The table below lists the maximum zone-centre phonon frequency without LO shift, lattice parameter a and density of 9 crystals of space group Fddd, calculated with PET-MAD-S 1.6 in UPET 0.3.1.

```
crystal,"max. phonon at Γ, no LO shift (cm⁻¹)",a (Å),density (g/cm³)
Rb2Pd3Te4,199.38,6.7842,5.74
ZrSi2,347.94,5.1147,4.90
HfSi2,348.77,5.0361,8.12
K2AgSbS4,385.44,6.4137,3.15
NbSi2,410.91,4.7905,5.69
TaSi2,418.60,4.7647,9.18
TiSi2,425.53,4.7628,4.16
Al2Ru,465.70,4.7201,6.22
VSi2,491.10,4.5164,4.79
```

A higher maximum zone-centre phonon frequency without LO shift mostly goes with a smaller lattice parameter a in this table. An exception: K2AgSbS4 has a higher maximum zone-centre phonon frequency without LO shift than ZrSi2 (385.44 cm⁻¹ and 347.94 cm⁻¹), but the lattice parameter a of K2AgSbS4, 6.4137 Å, is larger than that of ZrSi2, 5.1147 Å.